The table lists the volume per atom and band gap of 17 crystals of space group R3m that contain phosphorus, calculated with LDA in VASP.

| crystal | volume per atom (Å³) | band gap (eV) |
|---|---|---|
| In5Sb2As2P | 29.34 | 0.00 |
| In4SbAs2P | 28.29 | 0.00 |
| In5SbAs2P2 | 27.58 | 0.00 |
| In7AsP6 | 25.18 | 0.31 |
| AlTlAsP | 24.35 | 0.00 |
| Ga5Sb2As2P | 23.82 | 0.00 |
| AlInP2 | 22.38 | 1.23 |
| AlGa4In3P8 | 21.59 | 0.96 |
| Al2Ga3As2P3 | 20.79 | 1.14 |
| Ga5CdP4 | 20.76 | 0.00 |
| Al3GaAsP3 | 20.59 | 1.24 |
| GaAlP2 | 19.91 | 1.41 |
| Al3BP4 | 17.97 | 0.98 |
| B4Sb2AsP | 14.98 | 0.45 |
| B2SbP | 14.44 | 0.32 |
| Sc3PO7 | 12.65 | 4.68 |
| Ga3PO7 | 10.82 | 3.64 |

In5Sb2As2P shows the largest volume per atom in the table (29.34 Å³). The smallest volume per atom belongs to Ga3PO7 (10.82 Å³). There is an inverse tendency: where the volume per atom is larger, the band gap is usually smaller. AlInP2 is an exception to this: its volume per atom is larger than that of B2SbP (22.38 Å³ against 14.44 Å³), yet its band gap is larger (1.23 eV against 0.32 eV). The tendency also fails for In7AsP6 relative to Ga5CdP4. The volume per atom of In7AsP6 is larger (25.18 Å³ compared with 20.76 Å³), whereas its band gap is larger, with 0.31 eV compared with 0.00 eV. Crystals that contain indium, 6 in total, average 25.73 Å³ in volume per atom, compared with 18.28 Å³ for the remaining ones.